## Computed longitudinal speed of sound and shear modulus for crystals that contain tellurium

Calculated values of longitudinal speed of sound and shear modulus for 20 crystals that contain tellurium are collected in the table. The calculations used PET-OMat-S in UPET.

```
crystal	structure	longitudinal speed of sound (km/s)	shear modulus (GPa)
FeTeSe	Pmn2_1	5.3	74
Nb5Te2S2	C2/m	5.0	60
Cu2B2Te3S	C2	4.8	43
Al4Te3S	Pm-3m	4.2	25
Ge2TeSe	R-3m	4.0	32
MnFeTe2	P-3m1	3.7	41
Mg2Cd3TeSe4	Cm	3.7	15
Ag4TeSeS4	Cm	3.7	17
MgTe	R3m	3.6	11
Mg3Zn2CdTe6	P3m1	3.5	14
Te5Se3	I4/mmm	3.5	13
Mg2Zn2Cd4Te5Se3	Pm	3.5	15
SnPb3Te2S2	P4/mmm	3.3	22
ZnCd5Te4Se2	P3m1	3.3	15
MnPtTe2	P-3m1	3.2	14
CrCdTeSe	R3m	3.2	9
ZnAu2GeTe4	I-4	3.1	18
ZnCdHg3Te4Se	Cm	2.9	15
K6ZnTe4	P6_3mc	2.8	7
CdSnTeS	R3m	2.6	8
```

With 74 GPa, FeTeSe has the highest shear modulus in the table, while K6ZnTe4 has the lowest, 7 GPa. A tendency is clear: where the longitudinal speed of sound is higher, the shear modulus is mostly higher too. Compare MgTe with ZnAu2GeTe4: MgTe has the higher longitudinal speed of sound, 3.6 km/s against 3.1 km/s, and still its shear modulus (11 GPa) is lower than that of ZnAu2GeTe4 (18 GPa).